Comparing minimum direct gap and effective electron mass across crystals of space group Pm that contain nitrogen

For 13 crystals of space group Pm that contain nitrogen, we compute the minimum direct gap and effective electron mass with PBE, using GPAW 26.7.0, and collect the results in the table below.

<table>
<tr><th>crystal</th><th>minimum direct gap (eV)</th><th>electron mass (mₑ)</th></tr>
<tr><td>Ta3B3N8</td><td>1.402</td><td>1.2</td></tr>
<tr><td>SiGe2Sn3N8</td><td>0.855</td><td>0.2</td></tr>
<tr><td>ZrSi2Ge3N8</td><td>2.184</td><td>0.4</td></tr>
<tr><td>Y3Sc2In3N8</td><td>1.378</td><td>0.2</td></tr>
<tr><td>GeSn2N4</td><td>0.334</td><td>0.1</td></tr>
<tr><td>ZrSi5N8</td><td>2.684</td><td>1.1</td></tr>
<tr><td>HfSiGe3SnN8</td><td>1.483</td><td>0.3</td></tr>
<tr><td>Hf2GeN4</td><td>1.330</td><td>0.4</td></tr>
<tr><td>Si4GeSnN8</td><td>2.675</td><td>0.4</td></tr>
<tr><td>HfSi5N8</td><td>3.003</td><td>0.9</td></tr>
<tr><td>Hf3Si3N8</td><td>2.228</td><td>0.6</td></tr>
<tr><td>Hf3Ge3N8</td><td>1.262</td><td>0.3</td></tr>
<tr><td>AlGaIn2N4</td><td>0.815</td><td>0.1</td></tr>
</table>

HfSi5N8 has the largest minimum direct gap in the table (3.003 eV), and GeSn2N4 has the smallest minimum direct gap (0.334 eV). As a rule, the table shows a larger effective electron mass for crystals whose minimum direct gap is larger.

Compared with Ta3B3N8, Si4GeSnN8 goes against the trend. It has a larger minimum direct gap, 2.675 eV instead of 1.402 eV, and still its effective electron mass of 0.4 mₑ is smaller than the 1.2 mₑ of Ta3B3N8. Taking the 7 crystals that contain silicon as one group, we obtain a mean minimum direct gap of 2.159 eV. The other crystals give 1.087 eV. With a minimum direct gap of 2.684 eV for ZrSi5N8 and 2.675 eV for Si4GeSnN8, the two crystals are almost equal in this respect, yet the effective electron mass is 1.1 mₑ for ZrSi5N8 and 0.4 mₑ for Si4GeSnN8.

These calculations cannot tell whether every crystal here can actually be made. Some exist only on paper.